Below are calculated formation energy and band gap for 8 crystals of space group P2 that contain oxygen. The values come from PBEsol calculations run in Quantum ESPRESSO. The mean atomic mass follows directly from the composition and is not a calculated quantity.

| crystal | mean atomic mass (u) | formation energy (eV/atom) | band gap (eV) |
|---|---|---|---|
| Si2GeSnO8 | 31.29 | -2.1711 | 2.9 |
| V2GaInO8 | 34.53 | -2.0963 | 1.6 |
| NbVIn2O8 | 41.79 | -2.1984 | 2.1 |
| ZrSn3O8 | 47.95 | -2.1649 | 2.3 |
| Hf2TiVO8 | 48.65 | -3.1347 | 0.0 |
| Hf2TiNbO8 | 52.15 | -3.1911 | 0.0 |
| Cd2WMoO8 | 52.72 | -1.8407 | 2.5 |
| Hf2TiTaO8 | 59.48 | -3.2375 | 0.0 |

A higher formation energy mostly goes with a larger band gap. Compare V2GaInO8 and Si2GeSnO8: formation energy -2.0963 eV/atom and -2.1711 eV/atom, band gap 1.6 eV and 2.9 eV. Despite the higher formation energy, V2GaInO8 has the smaller band gap. Crystals that contain titanium, 3 in total, average 0.0 eV in band gap. The remaining crystals average 2.3 eV. Not all of these crystals are necessarily accessible in practice. Some have so far only been computed.